# Maximum atomic spin moment and work function across films that contain chromium

We calculate the maximum atomic spin moment and work function of 7 films that contain chromium with LDA in SIESTA and collect the values in the table below. All structures were relaxed with PBEsol before these calculations.

| crystal | crystal structure | film | max. spin moment of an atom (μB) | work function (eV) |
|---|---|---|---|---|
| BaCr2As2(101) | I4/mmm | 11.5 Å | 3.32 | 4.076 |
| CrAgS2(11-20) | R3m | 5.2 Å | 3.11 | 5.086 |
| Cr3Se4(001) | C2/m | 16.8 Å | 3.50 | 4.944 |
| KCrS2(11-20) | R-3m | 5.4 Å | 3.03 | 3.117 |
| Ti2CrN3(10-10) | P-3m1 | 7.7 Å | 1.82 | 3.642 |
| NaCrS2(11-20) | P-3m1 | 5.3 Å | 2.73 | 4.049 |
| TaCrN2(010) | Cm | 6.2 Å | 1.84 | 3.768 |

Crystals with a larger work function mostly have a larger maximum atomic spin moment as well. TaCrN2(010) and KCrS2(11-20) go against this tendency: TaCrN2(010) has the larger work function (3.768 eV against 3.117 eV), yet its maximum atomic spin moment is smaller (1.84 μB against 3.03 μB). The maximum atomic spin moment peaks at 3.50 μB for Cr3Se4(001) and bottoms out at 1.82 μB for Ti2CrN3(10-10).